Properties of sheets that contain sulfur: work function and density of states near the Fermi level

The following entries cover 7 sheets that contain sulfur. Their work function and density of states near the Fermi level are calculated values, obtained with r2SCAN+rVV10 in VASP. All structures used here had first been relaxed with PBE+D3(BJ).

```
crystal,form,work function (eV),DOS within 0.2 eV of the Fermi level (states/eV per atom)
TaMoS4,2 layers,6.12,0.397
NbWS4,3 layers,6.12,0.436
TiS2,4 layers,5.96,0.087
VSnSeS3,2 layers,5.91,0.429
NbSnSe2S2,2 layers,5.64,0.409
ZrTaS4,single layer,5.28,0.360
ReSeS,2 layers,4.33,0.628
```

The 3 crystals that contain selenium have a mean work function of 5.29 eV, against 5.87 eV for the others. Within this set, knowing the density of states near the Fermi level of a crystal says little about its work function.